### Crystals of four elements: volume per atom, maximum zone-centre phonon frequency without LO shift and minimum optical phonon frequency

In this example, 9 crystals of four elements are compared. Their volume per atom, maximum zone-centre phonon frequency without LO shift and minimum optical phonon frequency were calculated with PET-OMat-S, using UPET.

\begin{tabular}{lrrrr}
\hline
crystal & structure & volume per atom (Å³) & max. phonon at Γ, no LO shift (cm⁻¹) & min. optical phonon at Γ (cm⁻¹) \\
\hline
HfAg2PbO4 & P-6m2 & 17.124 & 640 & -146 \\
ZrHf2RuN4 & Pmmm & 11.383 & 600 & -126 \\
Zr2HfVO8 & Pmm2 & 11.036 & 663 & -102 \\
Rb2LuTlCl6 & P4/mmm & 36.723 & 279 & -87 \\
La3Ti3Al2C2 & P4mm & 20.522 & 647 & -39 \\
KHf2BiO6 & Pmm2 & 14.348 & 736 & -38 \\
ZnCd2SeS2 & P3m1 & 25.307 & 301 & 38 \\
AlCuTeS & I2\_12\_12\_1 & 23.020 & 373 & 52 \\
MnFeNi2P2 & Pmn2\_1 & 11.153 & 420 & 102 \\
\hline
\end{tabular}

Of all crystals in the table, KHf2BiO6 has the highest maximum zone-centre phonon frequency without LO shift, 736 cm⁻¹, while Rb2LuTlCl6 has the lowest maximum zone-centre phonon frequency without LO shift, 279 cm⁻¹. In general, the maximum zone-centre phonon frequency without LO shift tends to be lower where the volume per atom is larger. This is a tendency, not a strict rule.

An exception to this tendency is formed by La3Ti3Al2C2 and MnFeNi2P2. The volume per atom of La3Ti3Al2C2 is larger (20.522 Å³ against 11.153 Å³), yet its maximum zone-centre phonon frequency without LO shift (647 cm⁻¹) is higher than that of MnFeNi2P2 (420 cm⁻¹). If Zr2HfVO8 is compared with MnFeNi2P2, almost equal values of volume per atom are found, 11.036 Å³ and 11.153 Å³. The maximum zone-centre phonon frequency without LO shift is clearly different, though: 663 cm⁻¹ and 420 cm⁻¹. A negative entry in this phonon table should be read as an imaginary frequency. When an imaginary frequency is found, the structure is taken to be unstable in this form.